**Computed maximum atomic spin moment and gap between filled and empty levels for a set of point defects in crystals that contain silicon**

This entry collects the maximum atomic spin moment and gap between filled and empty levels of 12 point defects in crystals that contain silicon. The values are results of PBE0 calculations performed with VASP 6.6.1. All structures used here were first relaxed with PBEsol.

| crystal | crystal structure | defect | max. spin moment of an atom (μB) | gap between filled and empty levels (eV) |
|---|---|---|---|---|
| Mg2SiO4 | spinel | Ga-doped, cell of 28 atoms | 0.202 | 0.00 |
| Si3GeO8 | C2/m | N-doped, cell of 36 atoms | 0.603 | 3.66 |
| TiSiO4 | P321 | 4.17% N | 0.587 | 2.64 |
| Si2GeN4 | Imma | Ge vacancy, cell of 27 atoms | 0.485 | 0.00 |
| SiO2 | C2 | As-doped, cell of 24 atoms | 0.413 | 3.23 |
| Si3N4 | P6_3/m | C-doped, cell of 28 atoms | 0.387 | 2.69 |
| TiSi3O8 | Immm | F-doped, cell of 36 atoms | 0.558 | 0.00 |
| MgSiN2 | I-42d | Mg vacancy, cell of 31 atoms | 0.342 | 1.86 |
| Mg2SiSnN4 | I-4 | Mg vacancy (site 1 of 2), cell of 31 atoms | 0.352 | 1.17 |
| ZnSiN2 | R3m | Zn vacancy, cell of 27 atoms | 0.400 | 1.86 |
| TiSi5N8 | Pm | S-doped, cell of 28 atoms | 0.633 | 0.00 |
| SnSiO4 | P2 | 4.17% N | 0.600 | 3.51 |

The gap between filled and empty levels and the maximum atomic spin moment do not appear to be related in any systematic way here. The largest maximum atomic spin moment in the table belongs to S-doped TiSi5N8 (0.633 μB). The smallest is that of Ga-doped Mg2SiO4 (0.202 μB). A mean maximum atomic spin moment of 0.299 μB is found for the 3 crystals that contain magnesium, and one of 0.518 μB for all other crystals in the table. TiSiO4 with 4.17% N and C-doped Si3N4 have nearly the same gap between filled and empty levels (2.64 eV and 2.69 eV) but clearly different values of maximum atomic spin moment (0.587 μB and 0.387 μB).